Calculations with PET-OMAD-S, performed in UPET 0.3.1, provide the volume per atom and basal-plane lattice thermal conductivity at 300 K of the 11 crystals that contain sodium shown below.

```
crystal,structure,volume per atom (Å³),basal-plane lattice thermal conductivity at 300 K (W/(m K))
CsNaS,P4/nmm,29.28,1
NaInSe2,R-3m,23.83,2
NaLiTe,P4/nmm,24.44,2
NaNbO3,R3c,11.98,3
NaInS2,R-3m,20.77,3
Na2HgO2,I4/mmm,15.44,4
NaTlO2,R-3m,13.53,5
Na2O,rutile,16.60,7
NaPN2,I-42d,10.83,17
NaAlO2,R-3m,9.52,22
NaCoO2,R-3m,9.30,41
```

- Across the table, the basal-plane lattice thermal conductivity at 300 K is usually lower where the volume per atom is larger.
- The tendency does not hold for Na2O and NaNbO3: Na2O has the larger volume per atom of the two, 16.60 Å³ against 11.98 Å³, but its basal-plane lattice thermal conductivity at 300 K, 7 W/(m K), is higher than that of NaNbO3, 3 W/(m K).
- Values of the basal-plane lattice thermal conductivity at 300 K extend from 41 W/(m K) in the case of NaCoO2 to 1 W/(m K) in the case of CsNaS.